**Comparing volume per atom and net spin moment per atom in crystals of three elements**

Here we have 18 crystals of three elements, and for each one the table lists the volume per atom and net spin moment per atom, all calculated with PBE+U in VASP.

| crystal | volume per atom (Å³) | net moment per atom (μB) |
|---|---|---|
| Eu3Al3Ga2 (P6_3/mmc) | 24.76 | 0.0 |
| Gd2Tl9Ru3 (Cmcm) | 23.60 | 0.0 |
| Gd2Pd3Pb2 (Pbam) | 22.89 | 0.0 |
| K14Co2O9 (P-3) | 21.01 | 0.2 |
| LiGd2Si3 (P6/mmm) | 19.73 | 2.4 |
| Gd4Ga12Ir (Im-3m) | 19.28 | 0.0 |
| RbMn2O3 (R-3m) | 18.31 | 1.3 |
| EuGa2Ir3 (P6/mmm) | 18.02 | 1.2 |
| CsMn2F6 (Fd-3m) | 17.35 | 1.0 |
| Na4NiO3 (Cc) | 14.93 | 0.2 |
| In2NiF8 (P2_1/c) | 13.69 | 0.2 |
| K2Mn4O7 (P-31m) | 13.10 | 1.2 |
| NaCoF3 (Pnma) | 12.20 | 0.0 |
| ZrCo2O4 (P4_1) | 12.05 | 0.0 |
| V4B6O15 (R3) | 11.69 | 0.2 |
| Ni5BiO8 (R-3m) | 11.43 | 0.1 |
| Gd2Co9C6 (P6/mmm) | 10.56 | 0.8 |
| CrAl3O6 (R3) | 9.14 | 0.0 |

Sorting these crystals by net spin moment per atom tells us nothing clear about their volume per atom.